## Distance to the site's neighbours and maximum gap near the Fermi level across indium-doped crystals

This entry covers 14 indium-doped crystals. Their distance to the site's neighbours and maximum gap near the Fermi level come from LDA calculations run in VASP.

<table>
<tr><th>crystal</th><th>crystal structure</th><th>defect</th><th>mean distance to neighbours (Å)</th><th>max. gap near the Fermi level (eV)</th></tr>
<tr><td>GaAlSb2</td><td>P-4m2</td><td>In-doped, cell of 32 atoms</td><td>2.771</td><td>0.37</td></tr>
<tr><td>HfNiSn</td><td>half-Heusler</td><td>In-doped, cell of 24 atoms</td><td>2.614</td><td>0.38</td></tr>
<tr><td>ZnCdSe2</td><td>R3m</td><td>In-doped, cell of 28 atoms</td><td>2.691</td><td>0.41</td></tr>
<tr><td>BaCdAsF</td><td>P4/nmm</td><td>In-doped, cell of 32 atoms</td><td>2.953</td><td>0.46</td></tr>
<tr><td>ZnCdSeS</td><td>P3m1</td><td>In-doped, cell of 36 atoms</td><td>2.570</td><td>0.88</td></tr>
<tr><td>Al2AsP</td><td>P3m1</td><td>In-doped, cell of 36 atoms</td><td>2.564</td><td>0.99</td></tr>
<tr><td>ZnCd3S4</td><td>P-43m</td><td>In-doped, cell of 32 atoms</td><td>2.507</td><td>1.04</td></tr>
<tr><td>GaAlP2</td><td>Cm</td><td>In-doped, cell of 32 atoms</td><td>2.486</td><td>1.41</td></tr>
<tr><td>Al2CdS4</td><td>spinel</td><td>In-doped, cell of 28 atoms</td><td>2.482</td><td>1.82</td></tr>
<tr><td>Mg3Zn2O5</td><td>C2/m</td><td>In-doped, cell of 30 atoms</td><td>2.195</td><td>2.33</td></tr>
<tr><td>MgGa2O4</td><td>spinel</td><td>In-doped, cell of 28 atoms</td><td>2.077</td><td>2.62</td></tr>
<tr><td>Si3Ge3N8</td><td>C2</td><td>In-doped, cell of 28 atoms</td><td>2.043</td><td>2.88</td></tr>
<tr><td>Si3N4</td><td>I-43d</td><td>In-doped, cell of 28 atoms</td><td>2.051</td><td>3.77</td></tr>
<tr><td>MgZnSi2O6</td><td>R3</td><td>In-doped, cell of 40 atoms</td><td>2.095</td><td>4.09</td></tr>
</table>

Looking at the maximum gap near the Fermi level, In-doped GaAlSb2 is at the low end of the table with 0.37 eV and In-doped MgZnSi2O6 at the high end with 4.09 eV. In general, where the maximum gap near the Fermi level is larger, the distance to the site's neighbours is smaller, with some exceptions.

It does not hold for In-doped BaCdAsF and In-doped HfNiSn. Here the crystal with the larger maximum gap near the Fermi level, In-doped BaCdAsF (0.46 eV against 0.38 eV), is also the one whose distance to the site's neighbours is larger (2.953 Å against 2.614 Å). Averaged over the 3 crystals that contain silicon, the maximum gap near the Fermi level is 3.58 eV. For the rest it is 1.16 eV.